This entry covers 6 crystals that contain silicon. Their minimum direct gaps come from rSCAN calculations run in GPAW 26.7.0. All calculations start from structures that had already been relaxed with PBEsol. Keep in mind that the mean atomic mass comes straight from the formula, not from the calculations.

```
crystal               mean atomic mass (u)  minimum direct gap (eV)
RuSi (P2_13)                            65                    0.382
SiGe (Pm)                               50                    0.836
VCoSi (half-Heusler)                    46                    1.362
AlCuSi2O6 (C2/c)                        24                    3.075
TiSi5N8 (F-43m)                         21                    3.667
Si5CN8 (F-43m)                          19                    2.282
```

- Looking at the minimum direct gap, RuSi is at the low end of the table with 0.382 eV and TiSi5N8 at the high end with 3.667 eV.
- The minimum direct gap mostly falls as the mean atomic mass rises.
- It does not hold for AlCuSi2O6 and Si5CN8. Here the crystal with the higher mean atomic mass, AlCuSi2O6 (24 u against 19 u), is also the one whose minimum direct gap is larger (3.075 eV against 2.282 eV).